**Table of minimum direct gap and electron affinity for films with (100) faces**

For 10 films with (100) faces, the minimum direct gap and electron affinity were calculated with LDA, using CP2K, and are collected in the table below. Before these calculations, the structures had been relaxed with HSE06.

| crystal | crystal structure | film | minimum direct gap (eV) | electron affinity (eV) |
|---|---|---|---|---|
| GeSn4Te5(100) | I4 | 4.9 Å | 0.573 | 4.078 |
| Cd3Hg2SeS4(100) | I-4m2 | 8.3 Å | 0.922 | 4.775 |
| Cd2SiSnP4(100) | I-4 | 5.8 Å | 1.042 | 4.113 |
| AlAgHg2S4(100) | I-42m | 11.5 Å | 1.150 | 5.217 |
| Ga2In3P5(100) | I-4m2 | 8.0 Å | 1.246 | 4.206 |
| Zn4CdTeSe4(100) | Imm2 | 8.2 Å | 1.443 | 4.074 |
| Bi2SO2(100) | Pnnm | 3.8 Å | 1.476 | 3.820 |
| Ag2SnSeS2(100) | Cmc2_1 | 6.1 Å | 1.735 | 4.372 |
| Pb3O4(100) | Pbam | 6.8 Å | 1.908 | 4.880 |
| Mg2CdSeS2(100) | Cmc2_1 | 18.5 Å | 2.201 | 3.971 |

No clear connection between the electron affinity and the minimum direct gap can be read from this table. Of the crystals in the table, AlAgHg2S4(100) has the largest electron affinity (5.217 eV) and Bi2SO2(100) has the smallest electron affinity (3.820 eV). Although GeSn4Te5(100) and Zn4CdTeSe4(100) are nearly equal in electron affinity, 4.078 eV against 4.074 eV, they differ clearly in minimum direct gap, 0.573 eV against 1.443 eV.